# Calculated density of states near the Fermi level and surface energy of films that contain carbon

The table below lists the density of states near the Fermi level and surface energy of 7 films that contain carbon, calculated with PBEsol in Quantum ESPRESSO 7.5.

```
crystal	crystal structure	film	DOS within 0.2 eV of the Fermi level (states/eV per atom)	surface energy (J/m²)
Ta2C(001)	Pbcn	10.7 Å	0.51	3.9
Hf2TiC3(010)	Immm	9.0 Å	0.16	1.9
NbSi3C4(11-20)	R3m	4.7 Å	0.23	2.5
La2CCl(11-20)	R-3m	3.8 Å	0.95	0.8
WSiC2(11-20)	P6_3mc	6.2 Å	0.39	2.2
Zr2TaC3(001)	I4/mmm	13.8 Å	0.19	1.7
Ti4HgPbC2(11-20)	P-6m2	6.3 Å	0.97	2.2
```

Comparing the surface energy with the density of states near the Fermi level across the table reveals no clear pattern. The density of states near the Fermi level ranges from 0.16 states/eV per atom for Hf2TiC3(010) to 0.97 states/eV per atom for Ti4HgPbC2(11-20).